For 9 crystals of space group R3 that contain oxygen, the volume per atom, lattice parameter c and band gap were calculated with PBE+D3, using CP2K. The values are collected below.

| crystal | volume per atom (Å³) | c (Å) | band gap (eV) |
|---|---|---|---|
| ZnCuSn2O6 | 11.8 | 14.149 | 0.0 |
| In2CdGeO6 | 12.5 | 14.473 | 0.8 |
| GaIn3O6 | 12.4 | 14.374 | 1.1 |
| AlIn3O6 | 11.9 | 14.182 | 1.5 |
| MgIn2GeO6 | 11.5 | 14.000 | 1.8 |
| LuGaIn2O6 | 12.5 | 14.553 | 1.9 |
| Lu2GaInO6 | 12.7 | 14.491 | 2.5 |
| Al2GaInO6 | 9.9 | 13.419 | 2.9 |
| Lu3GaO6 | 12.8 | 14.551 | 3.7 |

As a tendency, the crystals with the larger lattice parameters c are also those with the larger volumes per atom, with some exceptions. LuGaIn2O6 and Lu2GaInO6 go the other way. Although the lattice parameter c of LuGaIn2O6 is larger (14.553 Å versus 14.491 Å), its volume per atom of 12.5 Å³ is smaller than the 12.7 Å³ found for Lu2GaInO6. No crystal here has a lattice parameter c above that of LuGaIn2O6, which is 14.553 Å, and none has one below that of Al2GaInO6, which is 13.419 Å. Taking only the 3 crystals that contain lutetium, the mean lattice parameter c comes to 14.532 Å, against 14.100 Å for the remaining ones. Measured band gaps are usually larger than those calculated with PBE+D3.